Each row is one of 9 films that contain chlorine, with its calculated electron affinity, band gap and mean nearest-neighbour distance. The method was PBE, and the program was GPAW 26.7.0.

| crystal | crystal structure | film | electron affinity (eV) | band gap (eV) | mean nearest-neighbour distance (Å) |
|---|---|---|---|---|---|
| KCdCl3(010) | Pnma | 8.1 Å | 3.5 | 3.66 | 2.61 |
| Cs2TeCl6(111) | Fm-3m | 18.7 Å | 3.4 | 2.79 | 2.83 |
| NaAgBrCl(11-20) | R3m | 6.2 Å | 3.0 | 2.54 | 2.61 |
| Tl3ICl2(11-20) | P-6m2 | 9.2 Å | 2.7 | 2.56 | 3.07 |
| KNaCl2(110) | – | 9 Å, Na at the surface | 2.3 | 4.04 | 2.87 |
| Li5I3Cl2(110) | – | 11 Å, Cl at the surface | 1.8 | 2.93 | 2.67 |
| K2BrCl(11-20) | R-3m | 6.9 Å | 1.7 | 3.77 | 3.18 |
| Rb2KCl3(110) | – | 8 Å, Rb at the surface | 1.2 | 4.12 | 3.31 |
| K4NaCl5(100) | C2/m | 12.8 Å | 1.1 | 3.72 | 2.97 |

Electron affinity and mean nearest-neighbour distance run in opposite directions, as a rule. A larger electron affinity mostly comes with a smaller mean nearest-neighbour distance. Tl3ICl2(11-20) breaks the tendency. With 2.7 eV, its electron affinity is larger than the 1.8 eV of Li5I3Cl2(110). Its mean nearest-neighbour distance of 3.07 Å is larger than the 2.67 Å of Li5I3Cl2(110).